## Point defects in crystals that contain silicon: change in volume per atom and distance to the site's neighbours

This screening covers 13 point defects in crystals that contain silicon. For each crystal, the change in volume per atom and distance to the site's neighbours were computed at the PET-OMat-S level using UPET 0.3.1.

| crystal | crystal structure | defect | change in volume (%) | mean distance to neighbours (Å) |
|---|---|---|---|---|
| TaSiC2 | P6_3mc | Ga-doped, cell of 32 atoms | 1.4 | 2.0720 |
| Ti2WMoSi4 | Pmm2 | Zr-doped, cell of 32 atoms | 1.6 | 2.8484 |
| SiGe | zinc blende | C-doped, cell of 32 atoms | -3.4 | 2.0981 |
| Si3Sn3N8 | C2 | Ga-doped, cell of 28 atoms | 2.0 | 1.9954 |
| ReSi | P2_13 | Ru-doped, cell of 32 atoms | -0.2 | 2.7425 |
| Si2GeN4 | Cc | Cr-doped, cell of 28 atoms | 0.1 | 1.8447 |
| Zr5Si3 | P6_3/mcm | Sn-doped, cell of 32 atoms | 1.5 | 3.0127 |
| Si2GeSn | P3m1 | P-doped, cell of 36 atoms | -0.6 | 2.5122 |
| In2Si2O7 | C2/m | 14.3% N | 1.3 | 1.6818 |
| Si3GeSn2N8 | Pm | 6.25% C | 1.1 | 1.9431 |
| CoMoSi | half-Heusler | 12.5% Al | 0.7 | 2.4495 |
| ThIrSi3 | I4mm | 3.7% Ga, −2% biaxial strain in the (001) plane | 0.3 | 2.5716 |
| Si3Ge | P-4m2 | As-doped, cell of 32 atoms | 0.4 | 2.4568 |

Of all crystals listed, Ga-doped Si3Sn3N8 has the largest change in volume per atom (2.0 %). C-doped SiGe has the smallest change in volume per atom (-3.4 %). Knowing the change in volume per atom of a crystal in this table does not help predict its distance to the site's neighbours.